For 9 crystals of two elements I calculated shear modulus, longitudinal speed of sound and formation energy with MACE-MPA-0. The runs were done in MACE, and the results are in the table.

```
crystal             shear modulus (GPa)  longitudinal speed of sound (km/s)  formation energy (eV/atom)
Zr7Co6 (R-3m)                      40.8                                 5.0                       -0.22
Ta5Co11 (P4mm)                     78.1                                 5.0                       -0.12
AlAg3 (Cu3Au type)                 25.8                                 3.7                       -0.05
ZrPb2 (Cmcm)                       30.2                                 3.2                       -0.04
GaP (NiAs type)                    29.5                                 5.2                       -0.03
CrH2 (fluorite)                    71.9                                 6.2                       -0.02
Si13Ge (Cm)                        48.4                                 7.7                        0.00
Si13Ge (R3m)                       48.3                                 7.7                        0.00
Mg5Al3 (Amm2)                      17.5                                 5.9                        0.02
```

The highest formation energy in the table belongs to Mg5Al3 (0.02 eV/atom), the lowest to Zr7Co6 (-0.22 eV/atom). As a rule, formation energy and longitudinal speed of sound go up together here: a higher formation energy mostly comes with a higher longitudinal speed of sound. Compare ZrPb2 with Zr7Co6: formation energy -0.04 eV/atom against -0.22 eV/atom, so ZrPb2 has the higher formation energy. Its longitudinal speed of sound, 3.2 km/s, is still lower than the 5.0 km/s of Zr7Co6.